### A table of electron affinity, band gap and ionisation energy for films with (110) faces

This table summarizes electron affinity, band gap and ionisation energy of 6 films with (110) faces, as computed at the WC level with GPAW. Geometry relaxation had been carried out with HSE06 before these calculations.

| crystal | crystal structure | film | electron affinity (eV) | band gap (eV) | ionisation energy (eV) |
|---|---|---|---|---|---|
| SiN2(110) | Pa-3 | 6.3 Å | 4.9 | 0.614 | 5.5 |
| GaAlAs2(110) | I-42d | 18.0 Å | 4.2 | 0.869 | 5.1 |
| Ga2GeTe(110) | I-42d | 12.6 Å | 3.9 | 0.584 | 4.5 |
| AlInP2(110) | I-42d | 4.0 Å | 3.6 | 2.092 | 5.7 |
| SrGeF6(110) | Fm-3m | 8.9 Å | 3.1 | 4.347 | 7.4 |
| ZnBeTe2(110) | I-42d | 4.1 Å | 2.9 | 2.752 | 5.6 |

Where the ionisation energy is higher, the band gap is usually larger too. An exception is SiN2(110), whose ionisation energy of 5.5 eV exceeds that of GaAlAs2(110) (5.1 eV), yet whose band gap (0.614 eV) is smaller than that of GaAlAs2(110) (0.869 eV). The highest ionisation energy in the table belongs to SrGeF6(110) (7.4 eV), the lowest to Ga2GeTe(110) (4.5 eV).